This data set lists the minimum direct gap and formation energy of 11 crystals of space group R-3m, all calculated with WC in SIESTA.

| crystal | minimum direct gap (eV) | formation energy (eV/atom) |
|---|---|---|
| Pb8TeSeS6 | 0.38 | -0.5948 |
| NaSbSe2 | 0.95 | -0.6905 |
| In2BrCl | 0.99 | -0.8377 |
| NaBiO2 | 1.44 | -1.3816 |
| LiBiO2 | 1.29 | -1.4000 |
| KBiO2 | 1.59 | -1.4210 |
| Zn2Al3InO8 | 2.92 | -2.5138 |
| Zn2Al3GaO8 | 3.58 | -2.6319 |
| Sr2SO | 2.69 | -2.6389 |
| KYO2 | 4.21 | -2.9756 |
| Sr3V2O8 | 3.75 | -3.0442 |

In most cases, a crystal whose formation energy is higher has a minimum direct gap that is smaller, although there are exceptions. NaBiO2 and LiBiO2 go against this tendency. The formation energy of NaBiO2 (-1.3816 eV/atom) is higher than that of LiBiO2 (-1.4000 eV/atom), yet its minimum direct gap (1.44 eV) is larger than the minimum direct gap of LiBiO2 (1.29 eV). Of all crystals in the table, Pb8TeSeS6 has the highest formation energy (-0.5948 eV/atom) and Sr3V2O8 the lowest (-3.0442 eV/atom).